Computed density of states near the Fermi level and distance to the site's neighbours: point defects in crystals that contain cobalt

Each row of the table below is one of 15 point defects in crystals that contain cobalt. The columns give the density of states near the Fermi level and distance to the site's neighbours, which we calculated with PBEsol in VASP.

```
crystal	crystal structure	defect	DOS within 0.4 eV of the Fermi level (states/eV per atom)	mean distance to neighbours (Å)
ScCo3B2	P6/mmm	Ta-doped, cell of 36 atoms	0.57	2.804
CoWP	Pnma	Re-doped, cell of 24 atoms	0.63	2.733
Al2Co	CdI2 type	5.56% Ga	0.65	2.449
Al4CoNiRu2	R-3m	Mn-doped, cell of 32 atoms	0.35	2.480
TiAl2Co2	I4mm	10% Ge	0.79	2.428
Fe3Co4	I4mm	12.5% Pd	1.00	2.518
CoNi3B2	Fmm2	8.33% Cu	0.76	2.454
CoRuSi	P-62m	Al-doped, cell of 27 atoms	1.11	2.515
TaCo6Mo	P4/mmm	W-doped, cell of 32 atoms	0.91	2.507
Co3Cu3Pt2	P4mm	12.5% Ir	0.90	2.574
FeCoB2	Amm2	Mn-doped, cell of 24 atoms	0.73	2.119
Co9S8	Fm-3m	Cu-doped, cell of 34 atoms	0.49	2.393
Co2B	I4/mcm	Cl-doped, cell of 24 atoms	1.05	2.250
CoNiB2	Amm2	16.7% Au	0.42	2.292
Co3Ni3Pt2	P4mm	16.7% Zn	1.20	2.594
```

We looked for a trend between the distance to the site's neighbours and the density of states near the Fermi level and did not find one in this table. The distance to the site's neighbours was largest for Ta-doped ScCo3B2 at 2.804 Å and smallest for Mn-doped FeCoB2 at 2.119 Å. Mn-doped Al4CoNiRu2 and W-doped TaCo6Mo had nearly the same distance to the site's neighbours (2.480 Å and 2.507 Å), but their density of states near the Fermi level differed clearly: 0.35 states/eV per atom against 0.91 states/eV per atom.